A comparison of lattice parameter a and density across crystals of space group P4mm that contain ruthenium

The following table lists 7 crystals of space group P4mm that contain ruthenium together with their lattice parameter a and density, values that were obtained from LDA calculations carried out in Quantum ESPRESSO. The mean atomic mass requires no calculation, since it is fixed by the chemical formula alone.

| crystal | a (Å) | density (g/cm³) | mean atomic mass (u) |
|---|---|---|---|
| TaAlCoRu | 3.04 | 11.48 | 91.98 |
| TiAlIrRu | 3.01 | 11.32 | 92.03 |
| Al3PtRhRu | 3.00 | 10.08 | 80.00 |
| HfRu2MoN2 | 2.97 | 11.54 | 84.10 |
| ZrRu2MoN2 | 2.96 | 9.43 | 69.55 |
| TiRu2MoN2 | 2.95 | 9.05 | 62.33 |
| Al2NiRu | 2.94 | 7.27 | 53.43 |

In most cases, a crystal whose mean atomic mass is higher than that of another also has the larger lattice parameter a of the two, though some pairs depart from this pattern. An exception can be seen in TiAlIrRu compared with TaAlCoRu, since TiAlIrRu has a higher mean atomic mass (92.03 u as opposed to 91.98 u) but a smaller lattice parameter a (3.01 Å as opposed to 3.04 Å). Taken as a group, the 3 crystals that contain molybdenum show a mean lattice parameter a of 2.96 Å, compared with 3.00 Å for the others. Each step down the group in the series TiRu2MoN2 2.95 Å, ZrRu2MoN2 2.96 Å, HfRu2MoN2 2.97 Å brings an increase in the lattice parameter a.